**Crystals of two elements: band gaps**

This table gives calculated values of the band gaps for 10 crystals of two elements, obtained with r2SCAN in VASP 6.6.1. The structures were not relaxed with the method used here but were obtained earlier with PBE+D3(BJ). No calculation is involved in the mean atomic mass, which follows from the composition given by the formula.

| crystal | structure | band gap (eV) | mean atomic mass (u) |
|---|---|---|---|
| CuSe | Cmcm | 0.000 | 71 |
| CuSe | NiAs type | 0.000 | 71 |
| NbTe2 | CdI2 type | 0.000 | 116 |
| WP2 | I4/mmm | 0.000 | 82 |
| GeS2 | P6_3/mmc | 0.000 | 46 |
| HfSe2 | Pa-3 | 0.274 | 112 |
| Se5O | C2 | 0.797 | 68 |
| Sb2S3 | C2/m | 1.046 | 68 |
| SbI3 | R-3 | 2.234 | 126 |
| CdBr2 | P-3m1 | 3.393 | 91 |

Sorted by mean atomic mass, the crystals show no systematic order in band gap.